**Table of volume per atom, formation energy, bulk modulus and Debye temperature for crystals of three elements**

Entries: 14 crystals of three elements. For each, volume per atom, formation energy, bulk modulus and Debye temperature as calculated with r2SCAN (unnamed code).

| crystal | volume per atom (Å³) | formation energy (eV/atom) | bulk modulus (GPa) | elastic Debye temperature (K) |
|---|---|---|---|---|
| Sc3GaN4 (P4/mmm) | 11.0 | -1.647 | 213 | 830.42 |
| ScInN2 (P4/mmm) | 12.0 | -1.003 | 198 | 636.64 |
| YGaN2 (P4/mmm) | 12.6 | -0.792 | 170 | 609.69 |
| Al5InP6 (Pmm2) | 21.3 | -0.679 | 87 | 493.43 |
| CdTiO3 (R3c) | 11.3 | -2.520 | 150 | 492.10 |
| ZnCdO2 (R-3m) | 11.3 | -1.350 | 168 | 396.01 |
| Ga2AsP (Pmn2_1) | 21.4 | -0.485 | 80 | 392.82 |
| Zn2AlCu5 (I4/mmm) | 12.3 | -0.146 | 142 | 353.59 |
| Ta8NiPt3 (P422) | 17.1 | -0.417 | 245 | 327.61 |
| ThIn4C4 (I4/m) | 16.4 | 0.582 | 126 | 323.73 |
| TaNb2Ru3 (P4/mmm) | 15.8 | -0.287 | 248 | 311.42 |
| InCuSe2 (P-4m2) | 24.6 | -0.555 | 62 | 232.66 |
| InCuSe2 (I-42d) | 24.6 | -0.558 | 61 | 232.37 |
| ScAu7Pt (Imm2) | 17.4 | -0.310 | 153 | 132.42 |

In most rows a higher Debye temperature goes with a lower formation energy. Exception: Zn2AlCu5 has the higher Debye temperature (353.59 K vs 232.37 K for InCuSe2 (I-42d)), but its formation energy is higher (-0.146 eV/atom vs -0.558 eV/atom). One more deviation concerns ScInN2 and CdTiO3. Of the two, ScInN2 has the higher Debye temperature, 636.64 K to 492.10 K. Its formation energy (-1.003 eV/atom) is nevertheless higher than that of CdTiO3 (-2.520 eV/atom). Pair Al5InP6/CdTiO3. Debye temperature: 493.43 K/492.10 K, nearly equal. Formation energy: -0.679 eV/atom/-2.520 eV/atom, clearly apart. Averaged over the 3 crystals that contain nitrogen, the Debye temperature is 692.25 K. Over the rest it is 335.29 K.